For 10 crystals of three elements, mean nearest-neighbour distances were calculated with MACE-MPA-0+D3(BJ) in MACE and are tabulated below. Mean atomic masses derive from the chemical formulas, not from the calculations.

| crystal | mean nearest-neighbour distance (Å) | mean atomic mass (u) |
|---|---|---|
| AuSO3 (P2_1/m) | 1.668 | 55.41 |
| InCuO2 (R-3m) | 1.936 | 52.59 |
| CsNbO3 (Amm2) | 2.092 | 54.76 |
| HfCdO3 (R32) | 2.116 | 67.78 |
| NbCuS3 (R3c) | 2.296 | 50.53 |
| Ga4InP5 (R3m) | 2.376 | 54.86 |
| NaNbSe3 (R3c) | 2.537 | 70.56 |
| AlIn3Bi4 (P3m1) | 2.846 | 150.92 |
| CaMg2I6 (C2/m) | 2.943 | 94.45 |
| Mg2PbI6 (R3m) | 3.027 | 113.02 |

A higher mean atomic mass tends to go with a larger mean nearest-neighbour distance. Counter to this, the mean nearest-neighbour distance of AuSO3 (1.668 Å) is smaller than that of NbCuS3 (2.296 Å), although AuSO3 has the higher mean atomic mass (55.41 u against 50.53 u). Extremes of mean nearest-neighbour distance: Mg2PbI6 at 3.027 Å and AuSO3 at 1.668 Å.